### Results for crystals of space group Im-3m: volume per atom and density

For 15 crystals of space group Im-3m, the volume per atom and density were calculated with r2SCAN. The calculations were performed with the unnamed plane-wave code, and the results are collected in the table. The mean atomic mass depends only on the chemical formula and is therefore not a result of the calculations.

| crystal | volume per atom (Å³) | mean atomic mass (u) | density (g/cm³) |
|---|---|---|---|
| Al3Ni4Ge | 11.8 | 48.5 | 6.8 |
| Na3W4O12 | 12.1 | 52.4 | 7.2 |
| K3W4O12 | 12.4 | 55.0 | 7.4 |
| Ca4LiB3N6 | 12.7 | 20.3 | 2.6 |
| Al4Ni3Ag | 12.8 | 49.0 | 6.4 |
| Ti4Co7Ge6 | 12.9 | 61.2 | 7.9 |
| V7Pt | 13.3 | 69.0 | 8.6 |
| Mn3AlIr4 | 13.8 | 120.1 | 14.5 |
| Hf4Co7Ge6 | 13.8 | 91.9 | 11.0 |
| TiW7 | 15.8 | 166.8 | 17.5 |
| Sc4AlCu3 | 17.7 | 49.7 | 4.7 |
| Mg4Ag3Au | 17.8 | 77.2 | 7.2 |
| Li4MgHg3 | 17.9 | 81.7 | 7.6 |
| Ta7In | 18.3 | 172.7 | 15.7 |
| InSb7 | 27.0 | 120.9 | 7.4 |

- With 17.5 g/cm³, TiW7 has the highest density of all crystals in the table, whereas the density of Ca4LiB3N6 is lowest, at 2.6 g/cm³.
- Where the density is higher, the mean atomic mass is mostly higher too.
- One deviation from the trend is found when V7Pt is compared with InSb7: with a higher density (8.6 g/cm³ against 7.4 g/cm³), V7Pt nevertheless has a mean atomic mass that is lower (69.0 u against 120.9 u).
- The lower density of InSb7 compared with V7Pt, despite its heavier atoms, is explained by its larger volume per atom, 27.0 Å³ against 13.3 Å³.